The calculations used r2SCAN as implemented in GPAW. They were carried out for 11 crystals of space group I4mm. The table gives the resulting minimum direct gaps. The crystal structures had been relaxed with PBE before these calculations. The mean atomic mass was taken from the formula. The calculations do not affect it.

| crystal | mean atomic mass (u) | minimum direct gap (eV) |
|---|---|---|
| YMgGaO4 | 35.3 | 4.009 |
| CaYGaO4 | 37.5 | 4.799 |
| MgTi2PbO6 | 42.3 | 3.136 |
| CaTi2PbO6 | 43.9 | 2.743 |
| TiWO5 | 44.5 | 1.057 |
| Ti2GePbO6 | 47.2 | 2.902 |
| ZrWO5 | 50.7 | 1.796 |
| WSnO5 | 54.6 | 2.600 |
| YGaPbO4 | 61.4 | 1.941 |
| ScBiSeO2 | 73.0 | 2.338 |
| ScBiTeO2 | 82.7 | 1.832 |

No crystal in the table exceeds the minimum direct gap of CaYGaO4, which is 4.799 eV. None falls below that of TiWO5, which is 1.057 eV. The minimum direct gap and the mean atomic mass tend to move in opposite directions. This holds for most entries. Compare ScBiSeO2 with TiWO5. ScBiSeO2 has the larger minimum direct gap of the two, 2.338 eV against 1.057 eV. Its mean atomic mass is still higher, 73.0 u against 44.5 u. This pair is an exception. The 3 crystals that contain gallium have a mean minimum direct gap of 3.583 eV. The others have a mean of 2.300 eV.